Distance to the site's neighbours and change in volume per atom computed for fluorine-doped crystals

The following table gives calculated values of distance to the site's neighbours and change in volume per atom for 9 fluorine-doped crystals. All calculations used GFN1-xTB and were run in tblite 0.8.0.

```json
[
  {"crystal": "TiO2", "crystal structure": "P4_2/mnm", "defect": "F-doped, −1.2% biaxial strain in the (001) plane, cell of 24 atoms", "mean distance to neighbours (Å)": 2.10, "change in volume (%)": 0.73},
  {"crystal": "RuO2", "crystal structure": "rutile", "defect": "F-doped, cell of 24 atoms", "mean distance to neighbours (Å)": 2.11, "change in volume (%)": 1.09},
  {"crystal": "Si2C3", "crystal structure": "I-4m2", "defect": "F-doped, cell of 50 atoms", "mean distance to neighbours (Å)": 2.16, "change in volume (%)": 0.25},
  {"crystal": "Ti2N", "crystal structure": "I4_1/amd", "defect": "F-doped, cell of 30 atoms", "mean distance to neighbours (Å)": 2.20, "change in volume (%)": 1.15},
  {"crystal": "Ti2C", "crystal structure": "R-3m", "defect": "F-doped, cell of 36 atoms", "mean distance to neighbours (Å)": 2.21, "change in volume (%)": 0.41},
  {"crystal": "Ti3CN2", "crystal structure": "P-3m1", "defect": "F-doped, cell of 24 atoms", "mean distance to neighbours (Å)": 2.21, "change in volume (%)": 1.91},
  {"crystal": "Ti6CN5", "crystal structure": "C2/m", "defect": "F-doped, cell of 24 atoms", "mean distance to neighbours (Å)": 2.23, "change in volume (%)": 2.11},
  {"crystal": "TiN", "crystal structure": "rock salt", "defect": "F-doped, cell of 32 atoms", "mean distance to neighbours (Å)": 2.23, "change in volume (%)": 1.59},
  {"crystal": "Ti2CN", "crystal structure": "R-3m", "defect": "F-doped, cell of 28 atoms", "mean distance to neighbours (Å)": 2.23, "change in volume (%)": 1.61}
]
```

The 5 crystals that contain nitrogen have a mean distance to the site's neighbours of 2.22 Å. The others have a mean of 2.15 Å. In general, the larger the change in volume per atom, the larger the distance to the site's neighbours, although the trend is not strict. An exception: F-doped TiO2 has a larger change in volume per atom than F-doped Si2C3 (0.73 % and 0.25 %), but the distance to the site's neighbours of F-doped TiO2, 2.10 Å, is smaller than that of F-doped Si2C3, 2.16 Å.